Volume per atom and electronic permittivity across crystals that contain oxygen

For 7 crystals that contain oxygen, we calculated the volume per atom and electronic permittivity. The calculations used r2SCAN+D3(BJ) and were carried out in the unnamed code.

```
crystal     structure  volume per atom (Å³)  electronic relative permittivity
LiHO           P4/nmm                   8.3                             2.246
MgAl2O4        spinel                   9.3                             2.897
Ca3NbVO8           Cm                  13.7                             3.573
SrCa3Nb2O9      P-3m1                  14.9                             3.708
BaSr2O3          Cmcm                  17.9                             3.864
ScAlO3            R3c                   9.7                             3.912
Ba2YSbO6        Fm-3m                  14.9                             3.954
```

Look down the table, and a pattern appears. A larger volume per atom generally goes with a higher electronic permittivity. Compare SrCa3Nb2O9 with ScAlO3. The volume per atom is 14.9 Å³ for SrCa3Nb2O9 and 9.7 Å³ for ScAlO3. The electronic permittivity is 3.708 for SrCa3Nb2O9 and 3.912 for ScAlO3. So SrCa3Nb2O9 has the larger volume per atom but the lower electronic permittivity. At the top of the volume per atom scale sits BaSr2O3, with 17.9 Å³. At the bottom sits LiHO, with 8.3 Å³.